# Densities of states near the Fermi level for a set of crystals of space group I4/mmm

Here we list densities of states near the Fermi level for 9 crystals of space group I4/mmm. The calculations used LDA and were run in FLEUR. Structure relaxation was done with PBE prior to the calculations listed here. Note on mean atomic mass: it is derived from the formula alone.

```
crystal,mean atomic mass (u),DOS within 0.2 eV of the Fermi level (states/eV per atom)
Ta3NbRu4,130,0.88
CuAuSn,126,0.31
Ag5Pd3,107,0.37
In3Sb2P,103,0.62
BaRu2As2,98,0.37
Ga3Sb2P,81,0.48
Zr2Hf2NbN5,70,0.31
BaNi2P2,63,0.74
Al3Sb2P,59,0.46
```

The density of states near the Fermi level increases step by step down the group: Al3Sb2P 0.46 states/eV per atom, Ga3Sb2P 0.48 states/eV per atom, In3Sb2P 0.62 states/eV per atom. Knowing the density of states near the Fermi level of a crystal here does not help predict its mean atomic mass.